For 13 point defects in crystals that contain zinc, the gap between filled and empty levels and defect formation energy given here were calculated with PBE, using the unnamed code.

| crystal | crystal structure | defect | gap between filled and empty levels (eV) | defect formation energy (eV) |
|---|---|---|---|---|
| Ba3Nb2ZnO9 | P-3m1 | O vacancy (next to 1 Nb and 1 Zn), cell of 29 atoms | 1.1 | 5.071 |
| Mg4Zn3O7 | C2/m | O vacancy (site 4 of 4), cell of 55 atoms | 1.8 | 4.895 |
| MgZn2O3 | Cm | O vacancy (site 2 of 6), cell of 35 atoms | 1.8 | 4.152 |
| MgZn5O6 | Cm | O vacancy (site 3 of 6), cell of 35 atoms | 1.7 | 4.135 |
| ZnO | zinc blende | O vacancy, cell of 31 atoms | 1.7 | 3.657 |
| MgZnSe2 | P3m1 | Se vacancy (next to 3 Mg and 1 Zn), cell of 35 atoms | 1.7 | 3.571 |
| Zn2SeS | P-4m2 | Zn interstitial, cell of 33 atoms | 0.0 | 3.094 |
| MnZnS2 | Cm | Zn interstitial, cell of 33 atoms | 0.0 | 1.988 |
| Zn3Cd2SeS4 | R3m | Se interstitial, cell of 41 atoms | 0.7 | 1.880 |
| Zn5CdO6 | P3m1 | Zn interstitial, cell of 37 atoms | 0.0 | 1.394 |
| K4ZnAs2 | R-3m | As-on-Zn antisite, cell of 28 atoms | 0.3 | 0.708 |
| ZnCdO2 | Cm | Zn interstitial, +3% biaxial strain in the (10-10) plane, cell of 37 atoms | 0.0 | 0.513 |
| Zn3CdO4 | P3m1 | Zn-on-Cd antisite (site 2 of 2), cell of 48 atoms | 0.2 | -1.097 |

Where the defect formation energy is higher, the gap between filled and empty levels is mostly larger as well. The Zn interstitial in Zn2SeS goes against this trend. Its defect formation energy is higher than that of the As-on-Zn antisite in K4ZnAs2, 3.094 eV against 0.708 eV. Yet its gap between filled and empty levels is smaller, 0.0 eV against 0.3 eV. A further case of this kind is the Zn interstitial in MnZnS2 compared with the Zn-on-Cd antisite in Zn3CdO4. Although the Zn interstitial in MnZnS2 has the higher defect formation energy of the two, at 1.988 eV against -1.097 eV, its gap between filled and empty levels is smaller, at 0.0 eV against 0.2 eV. The 4 crystals that contain cadmium have a mean defect formation energy of 0.672 eV, and the others one of 3.475 eV.